Mean nearest-neighbour distance and density computed for crystals that contain antimony

For 12 crystals that contain antimony, mean nearest-neighbour distance and density were calculated with PBEsol using VASP and are tabulated below. The mean atomic mass is not calculated but follows from the formula.

```
crystal      structure  mean nearest-neighbour distance (Å)  density (g/cm³)  mean atomic mass (u)
CrSb2             Pnn2                               2.6520             7.46                  98.5
BiSb          wurtzite                               2.9776             6.89                 165.4
InAlSb2         P4/mmm                               2.9320             6.29                  96.3
In6Sb5As          P3m1                               2.7744             5.66                 114.4
In5SbAs4            Cm                               2.6531             5.61                  99.6
Ga2In2Sb3P         R3m                               2.6227             5.41                  95.7
B3SbAsN           P3m1                               1.8713             5.34                  40.5
Ga2In4Sb3P3         C2                               2.5088             5.31                  88.1
Al2GaInSb4       I-42m                               2.6738             4.97                  90.7
RbLuMg4Sb4        P2/m                               2.9020             4.87                  84.5
Ga4SbP3           Amm2                               2.3899             4.64                  61.7
B4SbAsP2            Cm                               1.9996             4.62                  37.7
```

The density is highest for CrSb2 (7.46 g/cm³) and lowest for B4SbAsP2 (4.62 g/cm³). Where the density is higher, the mean atomic mass is mostly higher as well.

Compared with In6Sb5As, CrSb2 has the higher density (7.46 g/cm³ against 5.66 g/cm³), yet its mean atomic mass of 98.5 u is lower than the 114.4 u of In6Sb5As. Despite heavier atoms, In6Sb5As is less dense than CrSb2. Each atom of In6Sb5As takes up 33.6 Å³, each of CrSb2 21.9 Å³, and this explains the difference.